This table holds calculated values of the volume per atom and formation energy for 9 crystals of three elements. The calculations were done in VASP at the rev-vdW-DF2 level. The mean atomic mass is not a calculated result. It follows directly from the chemical formula.

```
crystal,structure,volume per atom (Å³),formation energy (eV/atom),mean atomic mass (u)
Si3SnC6,R3m,10.882,0.88,27.50
TiW3Si5,Cm,14.082,-0.27,82.20
Ge3Sb2O9,P6_3/m,15.023,-1.66,43.24
ICl3F12,Cm,15.401,-0.92,28.83
Li2ICl,Amm2,24.026,-1.63,44.06
TiTeSe,R3m,24.983,-0.82,84.81
Cd2Bi2Te5,P-3m1,33.766,-0.19,142.31
CdPbTe2,Pmn2_1,34.041,-0.23,143.70
GePbBi2,R3m,34.380,0.25,174.45
```

- GePbBi2 has the largest volume per atom of the table, 34.380 Å³. At the other end is Si3SnC6, with 10.882 Å³.
- There is a general tendency for the mean atomic mass to be higher in crystals whose volume per atom is larger.
- Compare ICl3F12 with TiW3Si5. Although the volume per atom of ICl3F12 (15.401 Å³) is larger than that of TiW3Si5 (14.082 Å³), the mean atomic mass of ICl3F12 (28.83 u) is lower than that of TiW3Si5 (82.20 u).
- Averaged over the 3 crystals that contain tellurium, the volume per atom is 30.930 Å³, compared with 18.966 Å³ for the remaining crystals.